## Point defects in crystals that contain tellurium: distance to the site's neighbours and change in volume per atom

I computed distance to the site's neighbours and change in volume per atom for 11 point defects in crystals that contain tellurium with PBE+D3(BJ), using GPAW. The results are in the table.

| crystal | crystal structure | defect | mean distance to neighbours (Å) | change in volume (%) |
|---|---|---|---|---|
| As2Te3 | C2/m | P-doped, cell of 30 atoms | 2.765 | −2.228 |
| Ga4TeSe3 | P3m1 | 16.7% Cl | 2.680 | −1.952 |
| Mo2TeS3 | P3m1 | As-doped, cell of 24 atoms | 2.580 | −1.796 |
| In8Te3Se3S2 | P3m1 | 12.5% Si | 2.518 | −1.791 |
| Ga2TeSe | P-6m2 | 12.5% As | 2.471 | −1.648 |
| Ga4Te3S | P3m1 | Fe-doped, −2% biaxial strain in the (0001) plane, cell of 32 atoms | 2.518 | −0.828 |
| Ga4Te2SeS | P3m1 | 25% Sn | 2.903 | −0.241 |
| W2TeS3 | P3m1 | As-doped, cell of 24 atoms | 2.550 | −0.076 |
| Al2Ga6TeSe7 | P3m1 | 25% Si | 2.412 | −0.070 |
| Ga3InTe2Se2 | P3m1 | Ge-doped, cell of 32 atoms | 2.587 | 0.322 |
| W4Te3Se5 | P3m1 | 20% I | 2.847 | 3.683 |

The distance to the site's neighbours does not track the change in volume per atom here, as far as I can see. The change in volume per atom is largest for W4Te3Se5 with 20% I, with 3.683 %, and smallest for P-doped As2Te3, with −2.228 %.